The table below lists the mean nearest-neighbour distance and surface energy of 8 films with (100) faces that contain boron, calculated with PET-MAD-S 1.6 in UPET 0.3.1.

```
crystal,crystal structure,film,mean nearest-neighbour distance (Å),surface energy (J/m²)
RuB2(100),Pmmn,8.6 Å,1.8778,2.9
AlBN2(100),Pmn2_1,4.2 Å,1.5807,1.5
ZrBN2Cl(100),I-4m2,7.8 Å,1.7317,0.6
Sr2MgB2O6(100),C2/m,7.9 Å,1.6520,1.0
In2BAsP2(100),I-4m2,7.6 Å,2.2814,0.5
GaCu2BS4(100),I-4,10.2 Å,2.0322,1.1
ScBSe3(100),I-4m2,5.4 Å,2.2452,0.9
In2BSb3(100),Imm2,8.4 Å,2.4550,0.4
```

The mean nearest-neighbour distance tends to be smaller where the surface energy is higher, although the trend is not strict. Not all crystals follow this pattern. The surface energy is higher for RuB2(100) (2.9 J/m²) than for Sr2MgB2O6(100) (1.0 J/m²), whereas the mean nearest-neighbour distance of RuB2(100) (1.8778 Å) is larger than that of Sr2MgB2O6(100) (1.6520 Å). Of all entries, In2BSb3(100) shows the largest mean nearest-neighbour distance, 2.4550 Å, and AlBN2(100) the smallest, 1.5807 Å.